# Calculated change in volume per atom and distance to the site's neighbours of oxygen-doped crystals

Using UPET with PET-OMAD-S, we computed the change in volume per atom and distance to the site's neighbours of 10 oxygen-doped crystals, and the table reports the results.

```
crystal,crystal structure,defect,change in volume (%),mean distance to neighbours (Å)
InN,rock salt,"O-doped, cell of 32 atoms",0.33,2.370
TaNbCN,P3m1,"O-doped, cell of 36 atoms",0.04,2.269
TaMoC2,P-6m2,"O-doped, cell of 48 atoms",-0.18,2.240
WMo3N4,P-6m2,"O-doped, cell of 32 atoms",0.43,2.237
WC,WC type,"O-doped, cell of 36 atoms",0.08,2.224
TaNb3C2,P3m1,"O-doped, cell of 24 atoms",-0.52,2.209
HfMoC,P3m1,"O-doped, cell of 27 atoms",-0.26,2.207
Co9S8,Fm-3m,"O-doped, cell of 34 atoms",-0.11,2.129
BaSi2,Pnma,"O-doped, cell of 24 atoms",-0.80,1.925
CrB,Cmcm,"O-doped, cell of 24 atoms",1.38,1.867
```

The distance to the site's neighbours ranges from 1.867 Å for O-doped CrB to 2.370 Å for O-doped InN. The data give no clear sign that the distance to the site's neighbours depends on the change in volume per atom. Taking only the 3 crystals that contain nitrogen, the mean distance to the site's neighbours comes to 2.292 Å. Over all other entries it is 2.114 Å.